Using PBEsol in VASP, we calculated the defect formation energy and density of states near the Fermi level of 15 point defects in crystals that contain platinum, and the results are collected in the table below.

```
crystal	crystal structure	defect	defect formation energy (eV)	DOS within 0.4 eV of the Fermi level (states/eV per atom)
PtIrSiGe	Pmc2_1	Ir-on-Si antisite, cell of 32 atoms	3.88	0.37
PdPtGe	P-62m	Pt-on-Ge antisite (next to 3 Pd and 6 Pt), cell of 27 atoms	3.26	0.48
Sc2MnPt9	P4/mmm	Mn-on-Sc antisite, cell of 24 atoms	3.07	0.74
NiPd2PtSi4	Pm	Pt vacancy (site 1 of 2), cell of 31 atoms	2.47	0.30
NiPt	P4/mmm	Pt vacancy, cell of 31 atoms	1.94	1.48
TiPtSi2	Pm	Si-on-Pt antisite (next to 6 Si and 4 Ti), cell of 32 atoms	1.90	0.60
CoPt	P4/mmm	Co vacancy, cell of 31 atoms	1.43	1.21
Pt3Pb	Cu3Au type	O interstitial, cell of 33 atoms	1.34	0.44
PdPtSi2	P2_1/m	Si vacancy (site 2 of 2), cell of 31 atoms	1.09	0.23
Pt5Rh3	I4/mmm	Rh vacancy (next to 10 Pt and 2 Rh), cell of 31 atoms	1.05	1.56
LaInPt4	I-4m2	In vacancy, +1% biaxial strain in the (001) plane, cell of 23 atoms	0.98	0.43
LiZnPt6	P4/mmm	B interstitial, cell of 33 atoms	0.62	0.69
TiAlPt2	P4/mmm	Al-on-Ti antisite, −1% biaxial strain in the (001) plane, cell of 48 atoms	0.51	0.66
GaInPt	half-Heusler	Pt-on-Ga antisite, cell of 24 atoms	0.49	0.37
ZnAgPt2	Pmmm	Zn-on-Pt antisite, +1% biaxial strain in the (100) plane, cell of 32 atoms	-0.46	0.34
```

For density of states near the Fermi level, the Rh vacancy in Pt5Rh3 sits at the upper end of the table with 1.56 states/eV per atom and the Si vacancy in PdPtSi2 at the lower end with 0.23 states/eV per atom. There is no obvious pattern linking the defect formation energy to the density of states near the Fermi level in this set. Among the 3 crystals that contain palladium, the mean density of states near the Fermi level comes to 0.34 states/eV per atom, whereas the other crystals average 0.74 states/eV per atom.